**Crystals that contain silver compared by mean nearest-neighbour distance, minimum optical phonon frequency and density**

For 8 crystals that contain silver, the mean nearest-neighbour distance, minimum optical phonon frequency and density below were calculated with PBE in VASP.

| crystal | structure | mean nearest-neighbour distance (Å) | min. optical phonon at Γ (cm⁻¹) | density (g/cm³) |
|---|---|---|---|---|
| Li2AgP | Cmcm | 2.5119 | -63.38 | 3.761 |
| AgInTe2 | I-42d | 2.8233 | 31.04 | 5.661 |
| InAg3O2 | R-3m | 2.1383 | 35.21 | 6.496 |
| YAg2P2 | I4/mmm | 2.6311 | 41.00 | 6.493 |
| Al3Ag2 | P-3m1 | 2.6151 | 59.99 | 5.404 |
| CeAg2As2 | P-3m1 | 2.7446 | 68.42 | 7.502 |
| Cd2CuAg | P4/mmm | 2.8297 | 81.40 | 9.166 |
| MgTiTlAg | F-43m | 2.9442 | 84.77 | 8.123 |

The highest minimum optical phonon frequency belongs to MgTiTlAg, at 84.77 cm⁻¹, and the lowest minimum optical phonon frequency to Li2AgP, at -63.38 cm⁻¹. As a tendency, the density is higher where the minimum optical phonon frequency is higher. Compare Al3Ag2 and InAg3O2: Al3Ag2 has the higher minimum optical phonon frequency (59.99 cm⁻¹, 35.21 cm⁻¹), but the lower density (5.404 g/cm³, 6.496 g/cm³).

In the table, a negative frequency stands for an imaginary one. An imaginary frequency means that the structure is not stable in this form.